Below are substitution energy and density of states near the Fermi level of 17 point defects in crystals that contain silicon. All values come from PBE calculations run in VASP 6.6.1.

| crystal | crystal structure | defect | substitution energy (eV) | DOS within 0.4 eV of the Fermi level (states/eV per atom) |
|---|---|---|---|---|
| TaSi5C6 | P3m1 | N-doped, cell of 48 atoms | -0.8 | 0.21 |
| LaFeSi | P4/nmm | Co-doped, cell of 24 atoms | -0.4 | 0.81 |
| Si3C | P3m1 | P-doped, cell of 32 atoms | -0.4 | 0.17 |
| SiGe2Sn | R3m | Al-doped, cell of 28 atoms | -0.3 | 0.13 |
| Ti2TaVSi4 | Pmm2 | Nb-doped, cell of 32 atoms | -0.2 | 0.57 |
| TiSi2 | Fddd | Nb-doped, cell of 36 atoms | -0.1 | 0.35 |
| SrZnPdSi2 | I-4m2 | Cu-doped, cell of 25 atoms | 0.0 | 0.35 |
| TaSi3C4 | P3m1 | Nb-doped, cell of 32 atoms | 0.1 | 0.23 |
| Si6GeC | P3m1 | As-doped, cell of 32 atoms | 0.1 | 0.14 |
| SrAl2Si2 | P-3m1 | Ba-doped, cell of 30 atoms | 0.2 | 0.15 |
| CoNi3Si8 | Pm-3m | Zn-doped, cell of 24 atoms | 0.2 | 0.22 |
| CoPtSi2 | Pmc2_1 | Fe-doped, cell of 32 atoms | 0.3 | 0.29 |
| Nb6AlSiC4 | P-6m2 | Zn-doped, cell of 48 atoms | 0.4 | 0.37 |
| CoNiSi4 | R-3m | Mn-doped, cell of 24 atoms | 1.1 | 0.31 |
| Ti3WSi8 | Amm2 | Sn-doped, cell of 48 atoms | 1.5 | 0.42 |
| Hf2TiMoSi4 | Pm | Sn-doped, cell of 32 atoms | 2.2 | 0.56 |
| CoNi2RuSi8 | Cmmm | Ag-doped, cell of 24 atoms | 2.8 | 0.25 |

The density of states near the Fermi level spans 0.13 states/eV per atom (Al-doped SiGe2Sn) to 0.81 states/eV per atom (Co-doped LaFeSi). In this set, the substitution energy does not follow the density of states near the Fermi level in any clear way.

Averaged over the 4 crystals that contain titanium, the density of states near the Fermi level is 0.47 states/eV per atom, against 0.28 states/eV per atom for the remaining ones. A similar density of states near the Fermi level does not ensure a similar substitution energy: Nb-doped Ti2TaVSi4 and Sn-doped Hf2TiMoSi4 have 0.57 states/eV per atom and 0.56 states/eV per atom, yet -0.2 eV and 2.2 eV.